Below you will find 6 gallium vacancies. Their defect formation energy and outward shift of the neighbours were calculated with PBEsol, and the unnamed code was the program used.

```
crystal     crystal structure                                      defect  defect formation energy (eV)  mean outward shift of neighbours (Å)
AlGa2In3N6                 Cm  Ga vacancy (site 2 of 2), cell of 35 atoms                          7.38                                 0.262
GaInN2                   P3m1  Ga vacancy (site 1 of 3), cell of 35 atoms                          7.22                                 0.351
Zn3Ga2Se6                  R3  Ga vacancy (site 2 of 2), cell of 43 atoms                          4.12                                −0.214
Ga3SbAs2                 P3m1  Ga vacancy (site 1 of 6), cell of 47 atoms                          2.86                                −0.219
GaPt5P                 P4/mmm                Ga vacancy, cell of 27 atoms                          2.64                                −0.018
Ga2InB2Sb5                R3m  Ga vacancy (site 2 of 2), cell of 29 atoms                          0.90                                −0.395
```

Looking down the column, the Ga vacancy in AlGa2In3N6 has the highest defect formation energy in the table (7.38 eV), while the Ga vacancy in Ga2InB2Sb5 has the lowest (0.90 eV). One trend stands out: when the defect formation energy is higher, the outward shift of the neighbours is in most cases larger too. Looking closely, the Ga vacancy in AlGa2In3N6 and the Ga vacancy in GaInN2 do not fit the pattern. The defect formation energy is 7.38 eV for the Ga vacancy in AlGa2In3N6 and 7.22 eV for the Ga vacancy in GaInN2, while the outward shift of the neighbours is 0.262 Å for the Ga vacancy in AlGa2In3N6 and 0.351 Å for the Ga vacancy in GaInN2, so the outward shift of the neighbours of the Ga vacancy in AlGa2In3N6 is smaller. The defects are neutral, and their energies are for atoms exchanged with the pure elements.